# Mean nearest-neighbour distance and Poisson's ratio of crystals of space group R-3m: calculated values

The table below lists the mean nearest-neighbour distance and Poisson's ratio of 11 crystals of space group R-3m. All values were calculated with PBEsol in SIESTA 5.4.2.

```
crystal  mean nearest-neighbour distance (Å)  Poisson's ratio
Cu2BrCl                               2.5517            0.413
NaN3                                  1.5297            0.403
CdSnF4                                2.3603            0.393
CdSnAs2                               2.8319            0.321
SrNiF6                                1.8916            0.320
Sn2SeS                                2.9215            0.265
Pb2SeS                                3.0005            0.264
ScInN2                                2.2682            0.261
Ca2PBr                                2.8923            0.243
Li4IN                                 2.1692            0.235
Ge2SeS                                2.7326            0.204
```

In the present set, the Poisson's ratio offers no clear indication of the mean nearest-neighbour distance.